**Films that contain lead: calculated surface energy and mean nearest-neighbour distance**

Here we compare 15 films that contain lead in terms of their surface energy and mean nearest-neighbour distance. The values were computed with SevenNet-0, using SevenNet.

```
crystal            crystal structure    film  surface energy (J/m²)  mean nearest-neighbour distance (Å)
Sc2Pb(10-10)                P6_3/mmc   4.4 Å                   1.10                                 3.05
RhPb(10-10)                   P6/mmm  11.4 Å                   1.03                                 2.77
TaPbSe2(11-20)                 P-6m2   3.5 Å                   0.71                                 2.67
CaTiBePb2(100)                P4/nmm   4.5 Å                   0.59                                 2.68
Mg2Pb(110)              antifluorite  19.6 Å                   0.46                                 2.98
SrPbF4(11-20)                   R-3m   8.3 Å                   0.39                                 2.40
Sn4PbTe4Se(100)               I4/mmm   6.6 Å                   0.30                                 2.97
PbTe(110)                  rock salt  11.4 Å                   0.26                                 3.16
SiGePb4(101)                  P4/mmm  12.4 Å                   0.25                                 3.04
Sn4Pb2Te3Se3(110)               P2/m   7.6 Å                   0.21                                 2.86
SnPbSe2(100)                  P4/nmm   8.7 Å                   0.18                                 2.83
PbSe(110)                  rock salt   4.4 Å                   0.16                                 2.85
Pb3Se2S(010)                    Immm  12.1 Å                   0.12                                 2.85
CdPbTeSe(11-20)                  R3m   4.4 Å                   0.09                                 2.74
SnPb3Te3Se(110)               P4/mmm   6.4 Å                   0.09                                 2.98
```

The mean nearest-neighbour distance spans a range from 2.40 Å for SrPbF4(11-20) to 3.16 Å for PbTe(110). Knowing the surface energy of a crystal here tells us little about its mean nearest-neighbour distance, since the two do not appear to be related in any clear way.